# Films that contain nickel: work function, maximum atomic spin moment and density of states near the Fermi level

The work function, maximum atomic spin moment and density of states near the Fermi level given here for 12 films that contain nickel are results of vdW-DF2 calculations carried out with SIESTA. All structures had been relaxed with PBEsol before the values were calculated.

| crystal | crystal structure | film | work function (eV) | max. spin moment of an atom (μB) | DOS within 0.2 eV of the Fermi level (states/eV per atom) |
|---|---|---|---|---|---|
| Ni3Cu2(0001) | – | 10 Å, Cu at the surface | 5.02 | 0.636 | 1.21 |
| Ni3Au2(0001) | – | 10 Å, Au at the surface | 5.05 | 0.650 | 1.24 |
| NiPd(10-10) | R-3m | 4.6 Å | 5.07 | 0.911 | 1.53 |
| Co2Ni(0001) | CdI2 type | 12.0 Å | 5.07 | 1.703 | 1.16 |
| Co2Ni3(0001) | – | 10 Å, Co at the surface | 4.96 | 1.726 | 1.36 |
| Co4Ni(100) | C2/m | 10.6 Å | 4.49 | 1.846 | 1.11 |
| Co3Ni2Ru(11-20) | P3m1 | 7.6 Å | 4.28 | 1.900 | 1.39 |
| CoNiPd(11-20) | P3m1 | 5.2 Å | 4.55 | 2.003 | 1.16 |
| Fe2CoNi(110) | Pmmm | 6.1 Å | 4.84 | 2.778 | 1.07 |
| Fe3Ni2(0001) | R-3m | 8.1 Å | 3.62 | 3.108 | 1.16 |
| MnNi(110) | CsCl type | 6.1 Å | 4.43 | 3.838 | 0.70 |
| MnFe2NiPt2(110) | P4/mmm | 7.6 Å | 4.67 | 4.263 | 0.86 |

NiPd(10-10) has the highest density of states near the Fermi level of the table, 1.53 states/eV per atom, and MnNi(110) the lowest, 0.70 states/eV per atom. Crystals with a larger maximum atomic spin moment tend to have a lower density of states near the Fermi level. This does not hold for Co3Ni2Ru(11-20) and Ni3Cu2(0001). The maximum atomic spin moment of Co3Ni2Ru(11-20) is larger, 1.900 μB against 0.636 μB, while its density of states near the Fermi level is higher, 1.39 states/eV per atom against 1.21 states/eV per atom. In addition, CoNiPd(11-20) deviates from the tendency when compared with Co4Ni(100). Its maximum atomic spin moment is larger (2.003 μB compared with 1.846 μB), whereas its density of states near the Fermi level is higher than that of Co4Ni(100) (1.16 states/eV per atom compared with 1.11 states/eV per atom).